## Computed transverse speed of sound and minimum optical phonon frequency for a set of crystals that contain manganese

With UPET, the transverse speed of sound and minimum optical phonon frequency were computed at the PET-OMat-S level for 8 crystals that contain manganese, which are collected in the following table.

\begin{tabular}{lrrr}
\hline
crystal & structure & transverse speed of sound (km/s) & min. optical phonon at Γ (cm⁻¹) \\
\hline
CaMnF6 & Fm-3m & 3.238 & 49 \\
MnNiC2O6 & R-3 & 3.699 & 175 \\
Mn4Fe5Pt & P4/mmm & 2.460 & 64 \\
Mn2Ni5Pd & Pmmm & 3.072 & 130 \\
Mn6GaSn & P-6m2 & 2.449 & 111 \\
ScMn2BiO6 & R3 & 3.051 & 121 \\
MnAs2O6 & P-31m & 3.590 & 158 \\
Mn3ZnF8 & P-42m & 2.152 & 33 \\
\hline
\end{tabular}

For most crystals in the table, a higher minimum optical phonon frequency is accompanied by a higher transverse speed of sound. One deviation is found for Mn6GaSn and CaMnF6. The minimum optical phonon frequency is 111 cm⁻¹ for Mn6GaSn and 49 cm⁻¹ for CaMnF6, while the transverse speed of sound is 2.449 km/s and 3.238 km/s, so the transverse speed of sound of Mn6GaSn is lower despite its higher minimum optical phonon frequency. The minimum optical phonon frequency ranges from 33 cm⁻¹ for Mn3ZnF8 to 175 cm⁻¹ for MnNiC2O6.